Table of net spin moment per atom and band gap on the k-point mesh for crystals that contain bismuth

For 13 crystals that contain bismuth, the net spin moment per atom and band gap on the k-point mesh given here were calculated with r2SCAN, using VASP. The calculations start from structures that had been relaxed beforehand with PBE+U. Zero stands for any gap under 0.1 eV.

<table>
<tr><th>crystal</th><th>net moment per atom (μB)</th><th>gap on the k-point mesh (eV)</th></tr>
<tr><td>Na2NiBiF7 (Ima2)</td><td>0.000</td><td>3.1</td></tr>
<tr><td>GaFeBiO4 (Imma)</td><td>0.000</td><td>0.0</td></tr>
<tr><td>CoBi2O4 (P4_2/mbc)</td><td>0.000</td><td>0.9</td></tr>
<tr><td>BaCo2Bi2O8 (R-3)</td><td>0.000</td><td>0.0</td></tr>
<tr><td>LaV2BiO8 (I-4m2)</td><td>0.001</td><td>3.3</td></tr>
<tr><td>Li4NiBiO6 (C2/c)</td><td>0.084</td><td>0.8</td></tr>
<tr><td>V2BiO6 (P4_2/mnm)</td><td>0.111</td><td>0.0</td></tr>
<tr><td>TiNiBiO5 (P-1)</td><td>0.125</td><td>0.4</td></tr>
<tr><td>NbCrBi3O9 (P2_1)</td><td>0.143</td><td>0.4</td></tr>
<tr><td>MnSnBiO5 (C2/m)</td><td>0.250</td><td>0.8</td></tr>
<tr><td>Co3BiF12 (Im-3m)</td><td>0.251</td><td>0.8</td></tr>
<tr><td>Mn3Bi4O6F6 (I-43m)</td><td>0.263</td><td>0.6</td></tr>
<tr><td>ScMn2BiO6 (R3)</td><td>0.799</td><td>0.6</td></tr>
</table>

For the 3 crystals in the table that contain manganese, the mean net spin moment per atom comes to 0.437 μB. The remaining crystals have a mean of 0.071 μB. For the crystals listed, the net spin moment per atom and the band gap on the k-point mesh appear to be unrelated in any clear way.